The table lists the effective electron mass, layer spacing and mean nearest-neighbour distance of 12 sheets that contain sulfur, calculated with PBE+D3(BJ) in Quantum ESPRESSO.

```
crystal             form  electron mass (mₑ)  layer spacing (Å)  mean nearest-neighbour distance (Å)
Bi2Te2S         2 layers               0.082             9.8349                               3.0068
BiSbTe2S        2 layers               0.088             9.7532                               2.9630
Sb2TeSeS        2 layers               0.117             9.4496                               2.8255
Sb2S3           3 layers               0.153             9.0797                               2.7078
BiSbS3          2 layers               0.163             9.1530                               2.6684
In2SeS          3 layers               0.169             8.2205                               2.5959
GaInS2          2 layers               0.210             7.9614                               2.4418
SnSeS           3 layers               0.361             5.9275                               2.6440
SnS2            5 layers               0.382             5.8131                               2.5862
GeSnS4          2 layers               0.401             5.7798                               2.4617
Al2Cu2Bi2S3Cl8  2 layers               0.499            11.6350                               2.2365
As2S3           2 layers               1.364             4.7333                               2.2876
```

As a tendency, the effective electron mass and the mean nearest-neighbour distance move in opposite directions. Compared with GaInS2, SnS2 goes against the tendency. Its effective electron mass is larger (0.382 mₑ against 0.210 mₑ), but its mean nearest-neighbour distance is larger (2.5862 Å against 2.4418 Å).